### Table of Young's modulus, elastic constant C13 and volume per atom for crystals of space group R3 that contain oxygen

The table lists the Young's modulus, elastic constant C13 and volume per atom of 12 crystals of space group R3 that contain oxygen. All values were calculated with PET-OMat-S in UPET.

```
crystal     Young's modulus (GPa)  C13 (GPa)  volume per atom (Å³)
ScBBi2O6                       78         34                14.440
ScGaBi2O6                     114         46                13.305
Cr2BiPO6                       85         42                12.816
ScAlBi2O6                     144         47                12.708
Cd2GePbO6                     156         71                12.693
TiNbMn2O6                     114        107                11.748
Ta3MoO6                        99        193                11.663
LaAlFe2O6                     174         92                11.455
FeNi2TeO6                     187         92                11.017
V2IrRuO6                      114        193                10.703
VCuGe2O6                      189        100                10.399
ScCrFeCoO6                    234        124                10.272
```

As a tendency, the elastic constant C13 is lower in crystals whose volume per atom is larger. This does not hold for every pair. Ta3MoO6 and VCuGe2O6 go against this tendency. The volume per atom of Ta3MoO6 is larger, 11.663 Å³ against 10.399 Å³. Yet its elastic constant C13 is higher, 193 GPa against 100 GPa. TiNbMn2O6 and Ta3MoO6 are close in volume per atom (11.748 Å³, 11.663 Å³). They differ clearly in elastic constant C13 (107 GPa, 193 GPa).